## Mean nearest-neighbour distance, density of states near the Fermi level and density, calculated for crystals that contain platinum

The table lists the mean nearest-neighbour distance, density of states near the Fermi level and density of 6 crystals that contain platinum, calculated with r2SCAN in VASP.

| crystal | structure | mean nearest-neighbour distance (Å) | DOS within 0.2 eV of the Fermi level (states/eV per atom) | density (g/cm³) |
|---|---|---|---|---|
| Mg2GaPt | F-43m | 2.75 | 0.25 | 8.136 |
| TiPtGe2 | Pmc2_1 | 2.55 | 0.50 | 9.652 |
| Co2NiPtB4 | Pm | 1.96 | 0.48 | 10.117 |
| Pd5PtSi2Ge | Amm2 | 2.46 | 0.19 | 10.757 |
| MnPtBi | P4_2/mmc | 2.79 | 0.41 | 11.406 |
| LaGa2Pt3 | P6/mmm | 2.69 | 0.32 | 13.059 |

In this table the density of states near the Fermi level and the mean nearest-neighbour distance show no clear relation. Values of mean nearest-neighbour distance range from 1.96 Å for Co2NiPtB4 to 2.79 Å for MnPtBi.